### Table: elastic constant C33 and mean nearest-neighbour distance for crystals that contain arsenic

Runs with PET-OMAD-S in UPET 0.3.1 give the elastic constant C33 and mean nearest-neighbour distance of 12 crystals that contain arsenic shown below.

```
crystal               C33 (GPa)  mean nearest-neighbour distance (Å)
Bi4SbAs3 (R3m)             49.6                                 2.85
GaIn2SbAs4 (I-4)           62.5                                 2.56
InBAsP (R3m)               67.6                                 2.15
CaZn2BiAs (P3m1)           73.0                                 2.68
BaCd2As2 (P-3m1)           75.3                                 2.84
Li2Mg3As2Se (P4/mmm)       84.9                                 2.66
Ga4SbAs2P (I-42m)          95.7                                 2.42
AlIn4As5 (R3m)            103.2                                 2.58
GaIn2As3 (P3m1)           108.1                                 2.54
Ga4In3As5N2 (R3m)         150.2                                 2.30
Ga4InAs2N3 (R3m)          212.8                                 2.06
Sr2ScAsO6 (P4/mmm)        288.9                                 2.07
```

- Sorting by mean nearest-neighbour distance roughly reverses the order by elastic constant C33: the larger the mean nearest-neighbour distance, the lower the elastic constant C33, on the whole.
- Compare AlIn4As5 with InBAsP: the mean nearest-neighbour distance of AlIn4As5 is larger at 2.58 Å (against 2.15 Å), but its elastic constant C33 of 103.2 GPa is higher than the 67.6 GPa of InBAsP.
- Of all entries, Bi4SbAs3 shows the lowest elastic constant C33, 49.6 GPa, and Sr2ScAsO6 the highest elastic constant C33, 288.9 GPa.